Surface energy, electron affinity and band gap for a set of films that contain chlorine

For 11 films that contain chlorine, the table gives the surface energy, electron affinity and band gap. These are calculated values, obtained with r2SCAN in the unnamed code.

```json
[
  {"crystal": "BaSrBiCl(110)", "crystal structure": "P4/mmm", "film": "13.2 Å", "surface energy (J/m²)": 0.25, "electron affinity (eV)": 2.656, "band gap (eV)": 0.690},
  {"crystal": "SmClO(100)", "crystal structure": "P4/nmm", "film": "3.9 Å", "surface energy (J/m²)": 0.31, "electron affinity (eV)": 5.557, "band gap (eV)": 0.967},
  {"crystal": "AgCl(001)", "crystal structure": "rock salt", "film": "11.1 Å", "surface energy (J/m²)": 0.23, "electron affinity (eV)": 4.128, "band gap (eV)": 1.675},
  {"crystal": "Na4MgTe2Cl2(100)", "crystal structure": "I4/mmm", "film": "8.8 Å", "surface energy (J/m²)": 0.19, "electron affinity (eV)": 2.560, "band gap (eV)": 1.991},
  {"crystal": "Li5NCl2(11-20)", "crystal structure": "R-3m", "film": "7.2 Å", "surface energy (J/m²)": 0.51, "electron affinity (eV)": 1.545, "band gap (eV)": 2.029},
  {"crystal": "Cs2SnCl6(111)", "crystal structure": "Fm-3m", "film": "12.4 Å", "surface energy (J/m²)": 0.08, "electron affinity (eV)": 3.780, "band gap (eV)": 3.359},
  {"crystal": "ThCl4(110)", "crystal structure": "I4_1/amd", "film": "17.9 Å", "surface energy (J/m²)": 0.29, "electron affinity (eV)": 4.457, "band gap (eV)": 4.081},
  {"crystal": "Li2HCl(11-20)", "crystal structure": "R-3m", "film": "15.0 Å", "surface energy (J/m²)": 0.28, "electron affinity (eV)": 1.431, "band gap (eV)": 4.332},
  {"crystal": "Cs4TlCl5(110)", "crystal structure": "I4", "film": "7.6 Å", "surface energy (J/m²)": 0.18, "electron affinity (eV)": 0.685, "band gap (eV)": 4.484},
  {"crystal": "NaLiCl2(11-20)", "crystal structure": "R-3m", "film": "11.3 Å", "surface energy (J/m²)": 0.35, "electron affinity (eV)": 1.217, "band gap (eV)": 5.561},
  {"crystal": "LiCl(110)", "crystal structure": "rock salt", "film": "8.9 Å", "surface energy (J/m²)": 0.40, "electron affinity (eV)": 1.152, "band gap (eV)": 5.798}
]
```

Of all entries, LiCl(110) has the largest band gap (5.798 eV) and BaSrBiCl(110) has the smallest band gap (0.690 eV). As a rough rule in this set, the larger the electron affinity, the smaller the band gap, with some pairs breaking the pattern. The trend does not hold for ThCl4(110) compared with BaSrBiCl(110). Although ThCl4(110) has the larger electron affinity, 4.457 eV against 2.656 eV, its band gap of 4.081 eV is larger than the 0.690 eV of BaSrBiCl(110). If you separate out the 4 crystals that contain lithium, their mean band gap comes to 4.430 eV. The remaining crystals have a mean of 2.464 eV.